For 13 crystals of three elements, the volume per atom and density given here were calculated with MACE-MPA-0, using MACE.

| crystal | structure | volume per atom (Å³) | density (g/cm³) |
|---|---|---|---|
| LaLuO3 | cubic perovskite | 15.1 | 7.98 |
| Sr3SeO2 | I4/mmm | 23.2 | 4.45 |
| VMoSi4 | F222 | 13.0 | 5.51 |
| GdPt2Si2 | I4/mmm | 17.5 | 11.48 |
| Rh3Pb2S2 | R-3m | 19.4 | 9.62 |
| RuMoN2 | P6_3/mmc | 9.9 | 9.40 |
| W4Si7Ge | Pm | 13.7 | 10.14 |
| LaAu2Ge2 | I4/mmm | 21.4 | 10.50 |
| ZrHfNi6 | P-6m2 | 13.1 | 9.86 |
| HfMoP | P-62m | 15.6 | 10.86 |
| TaNb5P6 | P-6 | 17.9 | 6.42 |
| Lu2SeO2 | P-3m1 | 16.2 | 9.44 |
| PdCu3N | Pm-3m | 11.6 | 8.89 |

- Of all entries, the volume per atom is largest for Sr3SeO2 and smallest for RuMoN2, the values being 23.2 Å³ and 9.9 Å³ respectively.
- No consistent relation between the density and the volume per atom can be seen in these data.
- The density equals the mean atomic mass divided by the volume per atom. With the mass in u and the volume in Å³, multiplying by 1.6605 gives the density in g/cm³.
- With almost equal density, namely 9.40 g/cm³ for RuMoN2 and 9.44 g/cm³ for Lu2SeO2, the two crystals nevertheless show a clear difference in volume per atom: 9.9 Å³ and 16.2 Å³.